**Computed maximum shift of a host atom and maximum gap near the Fermi level of selected point defects in crystals that contain oxygen**

Using PBEsol+D3 as implemented in SIESTA 5.4.2, the maximum shift of a host atom and maximum gap near the Fermi level of 8 point defects in crystals that contain oxygen were calculated. The results are shown below.

```json
[
  {"crystal": "NaHO", "crystal structure": "Pbcm", "defect": "O vacancy, cell of 23 atoms", "max. shift of a host atom (Å)": 1.100, "max. gap near the Fermi level (eV)": 3.997},
  {"crystal": "Al4SiO8", "crystal structure": "C2/m", "defect": "O interstitial, cell of 27 atoms", "max. shift of a host atom (Å)": 0.795, "max. gap near the Fermi level (eV)": 3.971},
  {"crystal": "In2O3", "crystal structure": "R3m", "defect": "O vacancy (site 2 of 3), cell of 34 atoms", "max. shift of a host atom (Å)": 0.781, "max. gap near the Fermi level (eV)": 0.770},
  {"crystal": "MgZnO2", "crystal structure": "P4/mmm", "defect": "O vacancy (next to 2 Mg and 4 Zn), +3% biaxial strain in the (001) plane, cell of 31 atoms", "max. shift of a host atom (Å)": 0.428, "max. gap near the Fermi level (eV)": 1.756},
  {"crystal": "Al2CuAuO4", "crystal structure": "P-6m2", "defect": "O vacancy (next to 3 Al and 1 Cu), cell of 31 atoms", "max. shift of a host atom (Å)": 0.411, "max. gap near the Fermi level (eV)": 1.341},
  {"crystal": "SrSb2O6", "crystal structure": "P-31m", "defect": "Sb vacancy, cell of 26 atoms", "max. shift of a host atom (Å)": 0.295, "max. gap near the Fermi level (eV)": 1.748},
  {"crystal": "Cs2HgO2", "crystal structure": "I4/mmm", "defect": "O vacancy, −2% biaxial strain in the (001) plane, cell of 24 atoms", "max. shift of a host atom (Å)": 0.179, "max. gap near the Fermi level (eV)": 1.586},
  {"crystal": "CdO", "crystal structure": "rock salt", "defect": "O vacancy, cell of 31 atoms", "max. shift of a host atom (Å)": 0.028, "max. gap near the Fermi level (eV)": 0.352}
]
```

Among these crystals, the O vacancy in NaHO has the largest maximum gap near the Fermi level, at 3.997 eV, and the O vacancy in CdO the smallest, at 0.352 eV. As a rule, though with some exceptions, the crystals with the larger maximum shifts of a host atom also have the larger maximum gaps near the Fermi level. For the O vacancy in In2O3 (maximum shift of a host atom 0.781 Å, maximum gap near the Fermi level 0.770 eV) and the Sb vacancy in SrSb2O6 (maximum shift of a host atom 0.295 Å, maximum gap near the Fermi level 1.748 eV), the tendency fails: the larger maximum shift of a host atom belongs to the O vacancy in In2O3, yet its maximum gap near the Fermi level is smaller.